Minimum optical phonon frequency and mean nearest-neighbour distance computed for crystals that contain cobalt

For 12 crystals that contain cobalt, the table gives the minimum optical phonon frequency and mean nearest-neighbour distance as calculated in the unnamed plane-wave code at the LDA level.

```
crystal     structure  min. optical phonon at Γ (cm⁻¹)  mean nearest-neighbour distance (Å)
MnCoRhGe        F-43m                           208.03                               2.5079
CaCoNiSi2       I-4m2                           198.72                               2.3926
TiCoNiSi6        I4mm                           157.40                               2.3180
Sc2AlCo        P4/mmm                           152.73                               2.7061
Mn2FeCo          Pmmm                           137.71                               2.3708
Mn4FeCo3       P4/mmm                           124.11                               2.3909
Nb3Co7Mo3         R3m                            95.01                               2.4428
CaCoNiSn2       I-4m2                            56.46                               2.6179
V4Co7Ge6        Im-3m                            20.19                               2.3798
CoSb6Te2        P-62m                           -59.02                               2.8594
InCo4Sn2Sb     I4/mmm                          -122.62                               2.4929
CoP6Te2         P-62m                          -224.98                               2.4535
```

Knowing the mean nearest-neighbour distance of a crystal in this table tells little about its minimum optical phonon frequency. CaCoNiSi2 and V4Co7Ge6 have nearly the same mean nearest-neighbour distance, 2.3926 Å and 2.3798 Å, but clearly different minimum optical phonon frequencies: 198.72 cm⁻¹ and 20.19 cm⁻¹. Of all entries, MnCoRhGe has the highest minimum optical phonon frequency (208.03 cm⁻¹) and CoP6Te2 the lowest minimum optical phonon frequency (-224.98 cm⁻¹). The 3 crystals that contain manganese have a mean minimum optical phonon frequency of 156.62 cm⁻¹, the others a mean of 30.43 cm⁻¹.

The table lists imaginary phonon frequencies as negative numbers. Where one appears, the structure is not stable in this form.